We report the band gap and effective electron mass of 12 crystals of space group I-4m2. The values were obtained from LDA calculations in VASP.

| crystal | band gap (eV) | electron mass (mₑ) |
|---|---|---|
| Mg2CdHg2Se5 | 0.373 | 0.05 |
| GaB2PN2 | 0.798 | 0.40 |
| Ga2InN3 | 0.828 | 0.11 |
| Zn4CdSe5 | 0.994 | 0.08 |
| Zn5TeS4 | 1.050 | 0.15 |
| BaTiV2O8 | 1.444 | 1.09 |
| Be4CdTe5 | 1.577 | 0.37 |
| LaNbSiGeO8 | 2.545 | 2.57 |
| YNbSiGeO8 | 3.009 | 2.29 |
| SiGeO4 | 3.423 | 0.41 |
| HfSiO4 | 4.007 | 1.62 |
| Hf2SiGeO8 | 4.742 | 0.60 |

- The band gap is largest for Hf2SiGeO8 and smallest for Mg2CdHg2Se5.
- Crystals with a larger band gap tend to have a larger effective electron mass as well.
- A departure from this pattern appears for Hf2SiGeO8 and LaNbSiGeO8. The band gap is larger for Hf2SiGeO8 (4.742 eV) than for LaNbSiGeO8 (2.545 eV), yet the effective electron mass is smaller for Hf2SiGeO8 (0.60 mₑ) than for LaNbSiGeO8 (2.57 mₑ).
- The 5 crystals that contain silicon have a mean band gap of 3.545 eV, compared with 1.009 eV for the others.